For 14 films with (11-20) faces, the electron affinity, ionisation energy and band gap were calculated with PBEsol in GPAW. The values are given below. The calculations used structures previously relaxed with PBE.

```
crystal           crystal structure                    film  electron affinity (eV)  ionisation energy (eV)  band gap (eV)
Ga3AsP2(11-20)                 P3m1                   5.9 Å                    4.92                    5.33            0.4
B2PN(11-20)                     R3m                   8.7 Å                    4.69                    4.87            0.2
Cd2HgSeS2(11-20)               P3m1                   8.5 Å                    4.65                    5.81            1.2
InBPN(11-20)                    R3m                  10.2 Å                    4.53                    4.76            0.2
GaIn2SbP2(11-20)               P3m1                   6.4 Å                    4.48                    4.97            0.5
InBP2(11-20)                   P3m1                   7.3 Å                    4.32                    4.88            0.6
ZnCdSe2(11-20)                 P3m1                   8.4 Å                    4.22                    5.88            1.7
Bi2SbAs(11-20)                    –  9 Å, As at the surface                    4.18                    4.41            0.2
GeSn2C(11-20)                  P3m1                   7.9 Å                    4.09                    4.43            0.3
GaAlSb2(11-20)                 P3m1                   8.8 Å                    4.02                    4.96            0.9
Ga3InP4(11-20)                 P3m1                   9.9 Å                    3.85                    5.35            1.5
GaInAsP(11-20)                 P3m1                   8.3 Å                    3.83                    5.25            1.4
BaAg2S2(11-20)                P-3m1                   8.8 Å                    3.13                    4.12            1.0
Zn3TeSeS(11-20)                P3m1                   4.1 Å                    3.06                    5.80            2.7
```

Crystals with a larger band gap mostly have a higher ionisation energy as well. BaAg2S2(11-20) and Ga3AsP2(11-20) run against this. BaAg2S2(11-20) has the larger band gap (1.0 eV against 0.4 eV), but its ionisation energy, 4.12 eV, is lower than the 5.33 eV of Ga3AsP2(11-20).

The tendency is also not followed by GeSn2C(11-20) when compared with B2PN(11-20). Although a larger band gap is recorded for GeSn2C(11-20) (0.3 eV, against 0.2 eV for B2PN(11-20)), its ionisation energy of 4.43 eV is lower than that of B2PN(11-20), which is 4.87 eV. Split by whether they contain selenium, the crystals give mean band gaps of 1.9 eV (3 crystals) and 0.7 eV (the rest).